## Calculated effective electron mass and formation energy for crystals that contain hafnium

Here is a table of 6 crystals that contain hafnium with their effective electron mass and formation energy, all calculated with LDA in GPAW 26.7.0.

| crystal | electron mass (mₑ) | formation energy (eV/atom) |
|---|---|---|
| Hf3Ge3N8 (C2) | 0.56 | −0.9813 |
| HfPtS4 (P2/m) | 0.43 | −1.0259 |
| HfGeO3 (R3m) | 0.63 | −2.7733 |
| HfGeO4 (P2_1/m) | 0.50 | −2.8291 |
| SrCaHf2O6 (Amm2) | 0.78 | −3.6303 |
| BaCaHf2O6 (P4mm) | 0.53 | −3.6438 |

Comparing the effective electron mass with the formation energy across the table, no obvious trend shows up. Of all the entries, Hf3Ge3N8 comes out with the highest formation energy (−0.9813 eV/atom) and BaCaHf2O6 with the lowest (−3.6438 eV/atom).